Calculations with PBEsol in VASP give the elastic constant C33, mean nearest-neighbour distance and bulk modulus of the 16 crystals that contain hafnium shown in the table.

| crystal | structure | C33 (GPa) | mean nearest-neighbour distance (Å) | bulk modulus (GPa) |
|---|---|---|---|---|
| HfAl | P4/mmm | 166.1 | 2.948 | 118.3 |
| HfTiPb2O6 | P4mm | 149.0 | 2.044 | 130.3 |
| HfSe | WC type | 256.7 | 2.691 | 142.3 |
| RbHf2InO6 | P4/mmm | 382.9 | 2.148 | 145.9 |
| ZrHfN2O | I4mm | 278.3 | 2.018 | 163.4 |
| Sr3HfTi2O9 | P-3m1 | 306.4 | 2.116 | 179.9 |
| HfPtRuSi2 | I-4m2 | 382.8 | 2.455 | 215.7 |
| HfIr | P4/mmm | 343.0 | 2.817 | 226.8 |
| ZrHfC2 | P4/mmm | 524.2 | 2.319 | 245.4 |
| Zr2HfO6 | I4/mmm | 564.1 | 2.184 | 260.3 |
| HfTi2N2O | I4mm | 498.9 | 2.094 | 263.8 |
| HfTi2C2N | I4mm | 599.8 | 2.114 | 266.8 |
| ZrHf2TiN4 | I-4m2 | 608.6 | 2.212 | 282.5 |
| HfNb3B8 | P6/mmm | 460.6 | 2.005 | 293.1 |
| Hf2TiTaN4 | I-4m2 | 682.9 | 2.187 | 308.0 |
| HfV5N6 | P-6m2 | 715.0 | 2.057 | 331.0 |

Of all entries, HfV5N6 has the highest bulk modulus (331.0 GPa) and HfAl the lowest (118.3 GPa). In general, the higher the elastic constant C33, the higher the bulk modulus, although the trend is not strict. An exception: Zr2HfO6 has a higher elastic constant C33 than HfNb3B8 (564.1 GPa and 460.6 GPa), but the bulk modulus of Zr2HfO6, 260.3 GPa, is lower than that of HfNb3B8, 293.1 GPa. For the 6 entries that contain nitrogen, the bulk modulus averages 269.2 GPa. For all other entries it averages 195.8 GPa.